# Single layers that contain sulfur compared by band gap, electron affinity and ionisation energy

Using PBEsol in GPAW, we obtained the band gap, electron affinity and ionisation energy of 19 single layers that contain sulfur. The table shows them. Structural relaxation was done separately, with PBE.

\begin{tabular}{lrrr}
\hline
crystal & band gap (eV) & electron affinity (eV) & ionisation energy (eV) \\
\hline
SnS2 & 1.50 & 5.32 & 6.82 \\
ZrSn2S6 & 0.87 & 5.78 & 6.66 \\
ScBiS3 & 2.02 & 4.57 & 6.60 \\
Sn2SeS3 & 1.17 & 5.37 & 6.54 \\
MoS3 & 1.12 & 5.39 & 6.51 \\
TiSn3SeS7 & 0.48 & 6.02 & 6.49 \\
Bi4Se3S3 & 0.83 & 5.34 & 6.17 \\
In3Se2S & 1.41 & 4.65 & 6.06 \\
Pt3Se4S2 & 1.46 & 4.42 & 5.88 \\
BiPS3 & 0.54 & 5.21 & 5.75 \\
VReS4 & 1.13 & 4.56 & 5.69 \\
Zr2Hf2TeSe3S4 & 0.33 & 5.16 & 5.49 \\
Bi2As2TeSe3S2 & 0.27 & 5.22 & 5.49 \\
Sc2Sb2Te3SeS2 & 0.74 & 4.68 & 5.42 \\
As2Se2S & 1.98 & 3.43 & 5.41 \\
Al7GaTe2Se2S4 & 1.42 & 3.99 & 5.41 \\
Au2HgSiS4 & 0.93 & 4.41 & 5.34 \\
Ge6Pb2Se5S3 & 0.92 & 3.93 & 4.85 \\
PbS & 1.39 & 2.92 & 4.31 \\
\hline
\end{tabular}

A trend links the two properties. When the ionisation energy is higher, the electron affinity is usually larger as well. An exception is SnS2. Its ionisation energy of 6.82 eV is higher than the 6.49 eV of TiSn3SeS7. Its electron affinity of 5.32 eV is smaller than the 6.02 eV of TiSn3SeS7.